### Films that contain vanadium and their surface energy, net spin moment per atom and work function

I ran 7 films that contain vanadium through Quantum ESPRESSO 7.5 at the PBEsol level. The table gives their surface energy, net spin moment per atom and work function.

\begin{tabular}{lrrrrr}
\hline
crystal & crystal structure & film & surface energy (J/m²) & net moment per atom (μB) & work function (eV) \\
\hline
V2MnFe(110) & P4/mmm & 8.0 Å & 3.021 & 0.1 & 4.8 \\
Sc2V(11-20) & P-6m2 & 11.7 Å & 1.583 & 0.5 & 3.8 \\
VSi2(0001) & P6\_222 & 10.5 Å & 2.428 & 0.2 & 4.2 \\
VO2(001) & Pnma & 4.2 Å & 1.072 & 0.3 & 4.5 \\
VF2(001) & rutile & 6.5 Å & 1.061 & 1.0 & 2.4 \\
V4GaS8(001) & F-43m & 4.8 Å & 0.452 & 0.2 & 5.2 \\
VRh2Sn(100) & I4/mmm & 6.0 Å & 2.133 & 0.4 & 4.5 \\
\hline
\end{tabular}

Crystals with a larger net spin moment per atom mostly have a smaller work function. It's a tendency, not a rule. VSi2(0001) and VO2(001) are a counterexample. With 0.3 μB against 0.2 μB, VO2(001) has the larger net spin moment per atom. But its work function is larger: 4.5 eV, against 4.2 eV for VSi2(0001). For work function, V4GaS8(001) is at the top with 5.2 eV. VF2(001) is at the bottom with 2.4 eV.